**How crystals of four elements compare: effective electron mass, effective hole mass, density and mean nearest-neighbour distance**

SIESTA was used to compute the effective electron mass, effective hole mass, density and mean nearest-neighbour distance of 10 crystals of four elements with vdW-DF. The table collects the results.

| crystal | electron mass (mₑ) | hole mass (mₑ) | density (g/cm³) | mean nearest-neighbour distance (Å) |
|---|---|---|---|---|
| Hf2SnPbO6 (Amm2) | 0.4 | 0.64 | 8.609 | 2.124 |
| YScIn2N4 (Fmmm) | 0.2 | 0.52 | 6.351 | 2.347 |
| Li2TaNbO6 (R-3) | 0.6 | 1.86 | 5.712 | 2.016 |
| Sc3AlInN5 (Cm) | 0.5 | 0.69 | 4.949 | 2.196 |
| Sc3AlGaN5 (Cm) | 0.4 | 0.48 | 4.561 | 2.165 |
| YSc3AlN5 (Cm) | 0.3 | 0.43 | 4.440 | 2.198 |
| Mg6ZnCdO8 (C2/m) | 0.3 | 1.12 | 4.408 | 2.162 |
| Na2LiAg2F5 (Imm2) | 0.5 | 2.22 | 4.239 | 2.327 |
| MgCdSeS (P3m1) | 0.2 | 0.43 | 3.742 | 2.572 |
| Li4GeS3O (Cmc2_1) | 1.0 | 0.91 | 2.239 | 2.113 |

Sort the crystals by effective hole mass, and the effective electron mass mostly climbs along with it. The tendency does not hold for Na2LiAg2F5 and Li4GeS3O. With 2.22 mₑ against 0.91 mₑ, Na2LiAg2F5 has the larger effective hole mass, but with 0.5 mₑ against 1.0 mₑ, its effective electron mass is smaller. 3 crystals in the table contain lithium. Their mean effective hole mass is 1.66 mₑ. For the rest, it is 0.62 mₑ.